We begin with a table of 13 point defects in crystals that contain oxygen and their maximum shift of a host atom, maximum gap near the Fermi level and outward shift of the neighbours. The values come from calculations with PBE, carried out in VASP.

```
crystal    crystal structure                                                                  defect  max. shift of a host atom (Å)  max. gap near the Fermi level (eV)  mean outward shift of neighbours (Å)
BaTiO3                   R3m  Ti vacancy, −1.6% biaxial strain in the (0001) plane, cell of 34 atoms                          0.325                               2.288                                   0.3
Ti3VO8                    Pm                               O vacancy (site 6 of 8), cell of 23 atoms                          0.471                               2.232                                   0.2
GaIn3O6                   R3                              In vacancy (site 1 of 3), cell of 39 atoms                          0.213                               1.150                                   0.2
Al3GaO6                   R3                       Ga-on-Al antisite (site 1 of 3), cell of 40 atoms                          0.074                               4.355                                   0.1
MgZn3O4                  R3m                                     Zn-on-Mg antisite, cell of 32 atoms                          0.023                               0.948                                   0.0
La2SO2                 P-3m1                                             S vacancy, cell of 29 atoms                          0.021                               2.480                                   0.0
ScTaO4                  Cmmm                     O vacancy (next to 1 Sc and 2 Ta), cell of 23 atoms                          0.257                               2.192                                   0.0
Mg5ZnO6                 C2/m                     O vacancy (next to 4 Mg and 2 Zn), cell of 23 atoms                          0.296                               2.101                                   0.0
YTaO4                   P2/c                                      Ta-on-Y antisite, cell of 24 atoms                          0.344                               3.659                                   0.0
NaLiTa2O6                 R3                                     Li-on-Na antisite, cell of 40 atoms                          0.126                               3.378                                  -0.1
NaCuO                 I4/mmm                                             O vacancy, cell of 35 atoms                          0.157                               1.429                                  -0.1
K6Si2O7               P2_1/c                               O vacancy (site 4 of 4), cell of 29 atoms                          0.111                               2.126                                  -0.1
ZnCdW2O8                  P2                               O vacancy (site 2 of 4), cell of 23 atoms                          0.906                               1.453                                  -0.2
```

The maximum gap near the Fermi level of the Ga-on-Al antisite in Al3GaO6, 4.355 eV, is the largest in the table, while that of the Zn-on-Mg antisite in MgZn3O4, 0.948 eV, is the smallest. Knowing the outward shift of the neighbours of a crystal here tells us little about its maximum gap near the Fermi level.